Crystals that contain lead: volume per atom, density and formation energy

For 8 crystals that contain lead, volume per atom, density and formation energy were calculated with PBEsol using SIESTA 5.4.2 and are tabulated below. Mean atomic masses follow from the formulas, not from the calculations.

```
crystal	structure	volume per atom (Å³)	mean atomic mass (u)	density (g/cm³)	formation energy (eV/atom)
AgAu3Pb4	R3m	23.39	191	13.555	0.0456
ScAuPb2	Heusler	23.29	164	11.697	-0.0685
BaTa2PbO6	P4/mmm	13.38	80	9.961	-2.6817
BaSrPb2O6	P4/mmm	15.80	74	7.729	-1.7381
KPb2	cubic Laves	35.11	151	7.149	-0.1943
RbPbI3	cubic perovskite	48.93	135	4.571	-1.2246
K2PbF4	I4/mmm	21.91	52	3.913	-2.6019
LiPbBr3	cubic perovskite	40.05	91	3.764	-1.0188
```

- The highest formation energy belongs to AgAu3Pb4, at 0.0456 eV/atom. The lowest formation energy belongs to BaTa2PbO6, at -2.6817 eV/atom.
- A higher formation energy tends to go with a higher mean atomic mass, with some exceptions.
- Compared with BaTa2PbO6, BaSrPb2O6 has the higher formation energy (-1.7381 eV/atom against -2.6817 eV/atom), yet its mean atomic mass of 74 u is lower than the 80 u of BaTa2PbO6.